Computed values for crystals of space group C2/c that contain nitrogen: lattice parameter c, mean nearest-neighbour distance and formation energy

For 13 crystals of space group C2/c that contain nitrogen I ran PET-OMat-S calculations in UPET. The table shows the resulting lattice parameter c, mean nearest-neighbour distance and formation energy. The mean atomic mass column comes straight from the chemical formula, not from the calculations.

\begin{tabular}{lrrrr}
\hline
crystal & mean atomic mass (u) & c (Å) & mean nearest-neighbour distance (Å) & formation energy (eV/atom) \\
\hline
HfTi2N3 & 52.7 & 5.3422 & 2.150 & -1.7783 \\
HfTiVN3 & 53.2 & 5.2828 & 2.104 & -1.5235 \\
Sc3GaN4 & 32.6 & 5.4556 & 2.219 & -1.4534 \\
Sc3InN4 & 38.2 & 5.5981 & 2.237 & -1.3892 \\
YAl2N3 & 30.8 & 5.3163 & 2.046 & -1.2074 \\
HfNb2CN2 & 67.4 & 5.4813 & 2.195 & -1.1065 \\
Y2InN3 & 55.8 & 5.9578 & 2.405 & -1.0997 \\
TaNb3N4 & 64.5 & 6.3731 & 2.214 & -1.0827 \\
ScAlInN3 & 38.1 & 5.4396 & 2.138 & -0.8607 \\
VWN2 & 65.7 & 5.6308 & 2.130 & -0.7049 \\
YGa2N3 & 45.1 & 5.4428 & 2.108 & -0.5539 \\
ScGaInN3 & 45.3 & 5.4962 & 2.189 & -0.5143 \\
YIn2N3 & 60.1 & 5.8422 & 2.340 & -0.4351 \\
\hline
\end{tabular}

- The lattice parameter c ranges from 5.2828 Å for HfTiVN3 up to 6.3731 Å for TaNb3N4.
- In general, the mean nearest-neighbour distance and the lattice parameter c go up together here. Where the mean nearest-neighbour distance is larger, the lattice parameter c tends to be larger too.
- I'd point to Sc3GaN4 and VWN2 as one exception. The mean nearest-neighbour distance is 2.219 Å for Sc3GaN4 and 2.130 Å for VWN2, while the lattice parameter c is 5.4556 Å for Sc3GaN4 and 5.6308 Å for VWN2, so the lattice parameter c of Sc3GaN4 is smaller despite its larger mean nearest-neighbour distance.
- Averaged over the 3 crystals that contain hafnium, the lattice parameter c is 5.3688 Å. For the rest it is 5.6552 Å.
- Replacing one element by the next one down its group (YAl2N3 5.3163 Å, YGa2N3 5.4428 Å, YIn2N3 5.8422 Å) raises the lattice parameter c every time.

As a caveat, this kind of calculation can't tell which of these crystals can be made, and a few exist only on paper.